### Computed maximum shift of a host atom, defect formation energy and density of states near the Fermi level of point defects in crystals that contain tungsten

Unnamed-code calculations with PBE give the maximum shift of a host atom, defect formation energy and density of states near the Fermi level of the 13 point defects in crystals that contain tungsten listed here.

| crystal | crystal structure | defect | max. shift of a host atom (Å) | defect formation energy (eV) | DOS within 0.4 eV of the Fermi level (states/eV per atom) |
|---|---|---|---|---|---|
| Zr4WC5 | R-3m | Zr interstitial, cell of 31 atoms | 1.3 | 6.6 | 0.3 |
| W2B | I4/mcm | N interstitial, −2% biaxial strain in the (001) plane, cell of 25 atoms | 0.3 | 2.7 | 0.5 |
| W2MoN3 | P3m1 | W vacancy (site 1 of 4), cell of 47 atoms | 0.2 | 1.2 | 0.6 |
| W3MoSi8 | C2/m | H interstitial, cell of 37 atoms | 0.2 | 1.4 | 0.1 |
| TiCuW | P3m1 | Cu-on-W antisite, cell of 27 atoms | 0.1 | −0.4 | 1.1 |
| WB | I4_1/amd | W vacancy, cell of 31 atoms | 0.1 | 1.5 | 0.3 |
| Fe2WB3 | Amm2 | W vacancy, cell of 35 atoms | 0.1 | 1.6 | 0.6 |
| IrWO4 | I4_1md | Ir-on-W antisite, cell of 24 atoms | 0.1 | 2.6 | 0.4 |
| Nb2W | P-3m1 | H interstitial, +1% biaxial strain in the (0001) plane, cell of 28 atoms | 0.1 | −0.2 | 0.8 |
| Nb2W3 | Fmmm | W vacancy (14-fold site), cell of 34 atoms | 0.1 | 3.9 | 0.7 |
| NbWS4 | – | W-on-Nb antisite, sheet, cell of 36 atoms | 0.1 | 0.7 | 0.4 |
| Ti3WC4 | R-3m | W-on-Ti antisite (site 2 of 2), cell of 32 atoms | 0.0 | 1.2 | 0.3 |
| WMoSi2Ge2 | Amm2 | W-on-Mo antisite, cell of 36 atoms | 0.0 | 0.6 | 0.2 |

Here the defect formation energy does not follow the density of states near the Fermi level in any evident way. The density of states near the Fermi level is highest for the Cu-on-W antisite in TiCuW, at 1.1 states/eV per atom, and lowest for the H interstitial in W3MoSi8, at 0.1 states/eV per atom. Only neutral defects are considered, with atoms exchanged with the pure elements.